Calculations with r2SCAN+rVV10, carried out in VASP, yielded the change in volume per atom, maximum gap near the Fermi level and distance to the site's neighbours of the 6 point defects in crystals that contain indium shown in the table.

```
crystal,crystal structure,defect,change in volume (%),max. gap near the Fermi level (eV),mean distance to neighbours (Å)
AlInSbP,R3m,25% Be,-3.439,0.6,2.3968
InBr,Cmcm,"Te-doped, cell of 24 atoms",-2.610,0.5,3.0804
InSe,R3m,"Re-doped, cell of 28 atoms",-1.156,0.6,2.4579
In2SeS,P-6m2,25% Hg,-1.110,0.3,2.6418
YSc2InN4,R3m,"12.5% Mg, −2.4% biaxial strain in the (0001) plane",-0.077,1.0,2.2671
In3AgP2Te2,P-4m2,25% Ge,1.062,0.4,2.5923
```

A general tendency is observed for the distance to the site's neighbours to fall as the maximum gap near the Fermi level rises. An exception is formed by Te-doped InBr and In2SeS with 25% Hg: Te-doped InBr has the larger maximum gap near the Fermi level (0.5 eV against 0.3 eV), yet its distance to the site's neighbours is larger (3.0804 Å against 2.6418 Å). The maximum gap near the Fermi level ranges from 0.3 eV for In2SeS with 25% Hg to 1.0 eV for YSc2InN4 with 12.5% Mg.